Table of maximum atomic spin moment, distance to the site's neighbours and maximum gap near the Fermi level for aluminium-doped crystals

This table collects calculated maximum atomic spin moment, distance to the site's neighbours and maximum gap near the Fermi level for 13 aluminium-doped crystals, obtained with PBE in Quantum ESPRESSO.

<table>
<tr><th>crystal</th><th>crystal structure</th><th>defect</th><th>max. spin moment of an atom (μB)</th><th>mean distance to neighbours (Å)</th><th>max. gap near the Fermi level (eV)</th></tr>
<tr><td>SiO2</td><td>I-42d</td><td>Al-doped, +1% biaxial strain in the (001) plane, cell of 24 atoms</td><td>0.12</td><td>1.7401</td><td>5.481</td></tr>
<tr><td>NaYZnN2</td><td>I4mm</td><td>Al-doped, cell of 25 atoms</td><td>0.06</td><td>1.7795</td><td>0.533</td></tr>
<tr><td>GeSnO4</td><td>P2/c</td><td>Al-doped, cell of 24 atoms</td><td>0.16</td><td>1.9298</td><td>1.461</td></tr>
<tr><td>Ge3Sn3N8</td><td>C2</td><td>Al-doped, cell of 28 atoms</td><td>0.15</td><td>1.8864</td><td>0.376</td></tr>
<tr><td>Si3N4</td><td>I-43d</td><td>Al-doped, cell of 28 atoms</td><td>0.06</td><td>1.8708</td><td>3.929</td></tr>
<tr><td>ZrTiO4</td><td>Pmn2_1</td><td>Al-doped, cell of 24 atoms</td><td>0.18</td><td>1.8737</td><td>3.044</td></tr>
<tr><td>MgSiO3</td><td>Imm2</td><td>Al-doped, cell of 30 atoms</td><td>0.09</td><td>1.8946</td><td>4.361</td></tr>
<tr><td>ZrHfO4</td><td>I-4m2</td><td>Al-doped, cell of 30 atoms</td><td>0.18</td><td>1.9544</td><td>3.797</td></tr>
<tr><td>HfTiGe2O8</td><td>I-4m2</td><td>Al-doped, cell of 24 atoms</td><td>0.13</td><td>1.7768</td><td>2.815</td></tr>
<tr><td>Si5GeN8</td><td>I-4</td><td>Al-doped, cell of 28 atoms</td><td>0.06</td><td>1.8938</td><td>3.123</td></tr>
<tr><td>GeSnTeS</td><td>R3m</td><td>Al-doped, cell of 28 atoms</td><td>0.12</td><td>2.3749</td><td>0.317</td></tr>
<tr><td>ZrHfGe2O8</td><td>I-4</td><td>Al-doped, cell of 24 atoms</td><td>0.11</td><td>1.8152</td><td>3.904</td></tr>
<tr><td>SiGeN2O</td><td>Cm</td><td>Al-doped, cell of 30 atoms</td><td>0.16</td><td>1.8312</td><td>3.154</td></tr>
</table>

The 8 crystals that contain oxygen have a mean maximum atomic spin moment of 0.14 μB, the others a mean of 0.09 μB. The distance to the site's neighbours does not follow the maximum atomic spin moment in any clear way here.